The table below lists the band gap, surface energy and mean nearest-neighbour distance of 15 films that contain indium, calculated with PBEsol in the unnamed code.

| crystal | crystal structure | film | band gap (eV) | surface energy (J/m²) | mean nearest-neighbour distance (Å) |
|---|---|---|---|---|---|
| Ti2InNi2(100) | P4_2/mnm | 6.8 Å | 0.00 | 2.2 | 2.46 |
| In2O3(10-11) | R-3c | 9.1 Å | 0.96 | 1.5 | 2.07 |
| Zr3AlIn2(110) | P4/mmm | 4.4 Å | 0.00 | 1.5 | 2.95 |
| In2Ir(110) | antifluorite | 11.2 Å | 0.00 | 1.1 | 2.70 |
| YSc2InN4(100) | I-4m2 | 9.3 Å | 0.99 | 1.0 | 2.21 |
| Al2GaInP4(11-20) | R3m | 9.8 Å | 0.96 | 0.8 | 2.37 |
| Ga4InAs5(11-20) | R3m | 6.1 Å | 0.22 | 0.7 | 2.46 |
| In8Ag3Au(111) | Pm-3m | 3.8 Å | 0.00 | 0.6 | 2.77 |
| InSe(010) | Pnnm | 16.6 Å | 0.00 | 0.6 | 2.69 |
| GaInP2(11-20) | P3m1 | 4.0 Å | 1.85 | 0.6 | 2.34 |
| AlGa2InSb4(11-20) | R3m | 6.6 Å | 0.00 | 0.5 | 2.67 |
| InSn(010) | C2/m | 11.8 Å | 0.00 | 0.4 | 3.17 |
| GaInSb2(010) | Cm | 14.1 Å | 0.00 | 0.4 | 2.86 |
| InBP2(11-20) | R3m | 7.3 Å | 0.54 | 0.2 | 2.08 |
| GaInTe5(100) | I-4 | 15.9 Å | 0.90 | 0.2 | 2.70 |

For these crystals, knowing the mean nearest-neighbour distance tells you little about the surface energy. Compare In2O3(10-11) and InBP2(11-20). Their mean nearest-neighbour distance is almost equal, at 2.07 Å and 2.08 Å, while the surface energy is 1.5 J/m² for In2O3(10-11) and 0.2 J/m² for InBP2(11-20).